The table lists the effective hole mass, formation energy and minimum direct gap of 9 crystals that contain aluminium. All values were calculated with PBEsol in VASP.

| crystal | structure | hole mass (mₑ) | formation energy (eV/atom) | minimum direct gap (eV) |
|---|---|---|---|---|
| Na2AlGaO4 | Pc | 3.0 | -2.282 | 3.43 |
| Al4GaBi3O12 | R3 | 2.5 | -2.228 | 2.61 |
| LaScAl2O6 | P-3m1 | 1.7 | -3.200 | 3.89 |
| LiAlO2 | I4_1/amd | 1.3 | -2.803 | 6.26 |
| YScAlN3 | Cm | 0.4 | -1.612 | 0.60 |
| Al7InP8 | R3m | 0.4 | -0.516 | 1.96 |
| Al4AsP3 | I-42m | 0.3 | -0.537 | 1.40 |
| Al3Ga2InP6 | Pm | 0.3 | -0.446 | 1.40 |
| AlGaIn2N4 | P-42m | 0.3 | -0.489 | 0.77 |

As a tendency, the effective hole mass is smaller in crystals whose formation energy is higher. This does not hold for every pair. Na2AlGaO4 does not fit the pattern when set beside LaScAl2O6. Its formation energy is higher (-2.282 eV/atom against -3.200 eV/atom). Its effective hole mass is larger (3.0 mₑ against 1.7 mₑ). The tendency also fails for Al4GaBi3O12 and LiAlO2. Of the two, Al4GaBi3O12 has the higher formation energy, -2.228 eV/atom against -2.803 eV/atom. Even so, its effective hole mass of 2.5 mₑ is larger than the value of 1.3 mₑ for LiAlO2. The 4 crystals that contain oxygen have a mean formation energy of -2.628 eV/atom. For the others, the mean is -0.720 eV/atom. These results say nothing about whether each crystal can be made. Some have so far only been described on paper.